Mean nearest-neighbour distance and surface energy results for films that contain tungsten

This record gives calculated mean nearest-neighbour distance and surface energy for 7 films that contain tungsten. The calculations were run in UPET 0.3.1 with PET-OMat-S.

| crystal | crystal structure | film | mean nearest-neighbour distance (Å) | surface energy (J/m²) |
|---|---|---|---|---|
| NbWCN(11-20) | P3m1 | 4.4 Å | 2.08 | 3.0 |
| WN(11-20) | WC type | 5.7 Å | 2.11 | 1.7 |
| W2MoSi4Ge2(010) | C2/m | 4.6 Å | 2.54 | 1.8 |
| WMoSi4(100) | Cmmm | 6.7 Å | 2.56 | 2.1 |
| W2Mo(010) | Fmmm | 4.5 Å | 2.59 | 2.9 |
| WMo(001) | Imma | 18.0 Å | 2.71 | 3.0 |
| AgW3(111) | Cu3Au type | 6.9 Å | 2.74 | 2.3 |

The data showed no consistent trend between the surface energy and the mean nearest-neighbour distance.